The table lists the longitudinal speed of sound, elastic constant C33 and elastic constant C13 of 9 crystals that contain selenium, calculated with rev-vdW-DF2 in VASP.

| crystal | longitudinal speed of sound (km/s) | C33 (GPa) | C13 (GPa) |
|---|---|---|---|
| Ge2TeSe (P4/mmm) | 4.32 | 159.10 | 0.70 |
| Sn2TeSe (P4/mmm) | 3.67 | 127.70 | 5.46 |
| Pb2TeSe (P4/mmm) | 3.17 | 122.07 | 6.62 |
| CdSe (NiAs type) | 3.45 | 109.92 | 48.25 |
| Cd2TeSe (P4/mmm) | 3.60 | 101.62 | 33.03 |
| Ge3Te2Se (P3m1) | 3.55 | 43.10 | 22.85 |
| SiSe2 (I-42d) | 3.43 | 42.88 | 26.42 |
| CsLiSe (P4/nmm) | 3.04 | 31.66 | 15.01 |
| HgGeSe (P3m1) | 1.94 | 19.20 | 17.31 |

The elastic constant C33 mostly increases with the longitudinal speed of sound, so a higher longitudinal speed of sound usually means a higher elastic constant C33. The tendency does not hold for Ge3Te2Se and Pb2TeSe. Although Ge3Te2Se has a higher longitudinal speed of sound, 3.55 km/s compared with 3.17 km/s, its elastic constant C33 of 43.10 GPa is lower than the 122.07 GPa of Pb2TeSe. Separating the 5 crystals that contain tellurium from the rest gives mean longitudinal speed of sound values of 3.66 km/s and 2.96 km/s, respectively. The series Ge2TeSe 4.32 km/s, Sn2TeSe 3.67 km/s, Pb2TeSe 3.17 km/s replaces one element by the next one down its group. The longitudinal speed of sound falls with each replacement.